### Calculated formation energy, Debye temperature and lattice parameter a of crystals of space group I-4 that contain phosphorus

Ran 12 crystals of space group I-4 that contain phosphorus in GPAW with PBEsol. The table lists the resulting formation energy, Debye temperature and lattice parameter a.

```
crystal,formation energy (eV/atom),elastic Debye temperature (K),a (Å)
BPO4,-2.35,687.06,4.37
Be2SiGeP4,-0.34,608.13,5.14
ZnBeGeSnP4,-0.21,426.30,5.39
AlPO4,-2.62,406.28,5.02
Zn2GeSnP4,-0.20,383.57,5.53
Al4SbAs2P,-0.36,372.60,5.75
LiBePS4,-0.75,371.42,5.60
Al4Sb2AsP,-0.29,343.76,5.87
Mg2SiPbP4,-0.25,316.03,5.82
ZnAgPS4,-0.39,262.48,5.67
LiZnPSe4,-0.48,192.16,6.03
LiZnPTe4,-0.18,137.73,6.51
```

- For Debye temperature, BPO4 is at the top with 687.06 K and LiZnPTe4 at the bottom with 137.73 K.
- Trend: larger lattice parameter a, lower Debye temperature. It holds for most rows, not all.
- Not all pairs follow. For Al4Sb2AsP, lattice parameter a is 5.87 Å and Debye temperature is 343.76 K. For ZnAgPS4, lattice parameter a is 5.67 Å and Debye temperature is 262.48 K. So the larger lattice parameter a comes with the higher Debye temperature here.
- Mean Debye temperature for the 3 crystals that contain lithium: 233.77 K. For the rest: 422.91 K.

Some of these crystals exist only on paper. Whether all of them can be made is not shown by these calculations.